# Effective hole mass and minimum direct gap of selected crystals of three elements

For 11 crystals of three elements I calculated effective hole mass and minimum direct gap with optB88-vdW. The runs were done in SIESTA, and the results are in the table. The structures had been relaxed with PBE beforehand. Mean atomic mass comes from the formula alone, not from the calculations.

<table>
<tr><th>crystal</th><th>structure</th><th>mean atomic mass (u)</th><th>hole mass (mₑ)</th><th>minimum direct gap (eV)</th></tr>
<tr><td>HfSiO4</td><td>I4_1/amd</td><td>45</td><td>2.3</td><td>5.475</td></tr>
<tr><td>LuYO3</td><td>P-3m1</td><td>62</td><td>1.1</td><td>4.179</td></tr>
<tr><td>LuScO3</td><td>P-3m1</td><td>54</td><td>0.9</td><td>3.894</td></tr>
<tr><td>Al5GaN6</td><td>P31m</td><td>24</td><td>0.6</td><td>3.820</td></tr>
<tr><td>Al3InO6</td><td>R3</td><td>29</td><td>2.4</td><td>3.615</td></tr>
<tr><td>PbTiO3</td><td>cubic perovskite</td><td>61</td><td>0.5</td><td>1.708</td></tr>
<tr><td>GaAlP2</td><td>P3m1</td><td>40</td><td>0.3</td><td>1.665</td></tr>
<tr><td>Ta3Al3N8</td><td>R-3m</td><td>53</td><td>0.7</td><td>1.584</td></tr>
<tr><td>HfSiC2</td><td>P3m1</td><td>58</td><td>0.8</td><td>0.980</td></tr>
<tr><td>ZnCd4Te5</td><td>Imm2</td><td>115</td><td>0.1</td><td>0.574</td></tr>
<tr><td>ScIn5N6</td><td>Pmm2</td><td>59</td><td>0.2</td><td>0.310</td></tr>
</table>

The minimum direct gap of HfSiO4 is the largest in the set (5.475 eV), and that of ScIn5N6 is the smallest (0.310 eV). Crystals with a larger minimum direct gap tend to have a larger effective hole mass as well, though not without exceptions. Compare PbTiO3 with HfSiC2: minimum direct gap 1.708 eV against 0.980 eV, so PbTiO3 has the larger minimum direct gap. Its effective hole mass, 0.5 mₑ, is still smaller than the 0.8 mₑ of HfSiC2. Another case of this kind concerns LuYO3 and Al3InO6. Of the two, LuYO3 has the larger minimum direct gap, 4.179 eV as opposed to 3.615 eV, whereas its effective hole mass is smaller: 1.1 mₑ against 2.4 mₑ for Al3InO6. 5 of the crystals contain oxygen. Their mean minimum direct gap is 3.774 eV, compared with 1.489 eV for the rest.